Mean nearest-neighbour distance, effective hole mass and formation energy across crystals that contain phosphorus

This table lists the mean nearest-neighbour distance, effective hole mass and formation energy of 11 crystals that contain phosphorus. We calculate all values with r2SCAN in VASP.

```
crystal       structure  mean nearest-neighbour distance (Å)  hole mass (mₑ)  formation energy (eV/atom)
CsZnP             P-6m2                                2.828             0.3                      -0.532
In3As2P          Cmc2_1                                2.586             0.1                      -0.378
AlIn5P6            Pmm2                                2.490             0.2                      -0.425
Li4CdP2            R-3m                                2.484             0.7                      -0.638
Al3InSb2P2          R3m                                2.484             0.2                      -0.372
Al4As3P             R3m                                2.422             0.3                      -0.655
Al2InAsP2            Cm                                2.408             0.3                      -0.591
Al4Cu2AsPSe4       C222                                2.396             0.5                      -0.726
LiPSe2               Cc                                2.380             0.6                      -0.600
CsBe4P3          P4/mmm                                2.364             0.3                      -0.458
GaB2SbP2           P3m1                                2.121             0.2                      -0.018
```

A larger effective hole mass generally goes with a lower formation energy in this table. Compare Li4CdP2 with Al4Cu2AsPSe4: Li4CdP2 has a larger effective hole mass (0.7 mₑ against 0.5 mₑ), and still its formation energy is higher (-0.638 eV/atom against -0.726 eV/atom). At -0.018 eV/atom, the formation energy of GaB2SbP2 is the highest in the table. Al4Cu2AsPSe4 sits at the other end with -0.726 eV/atom.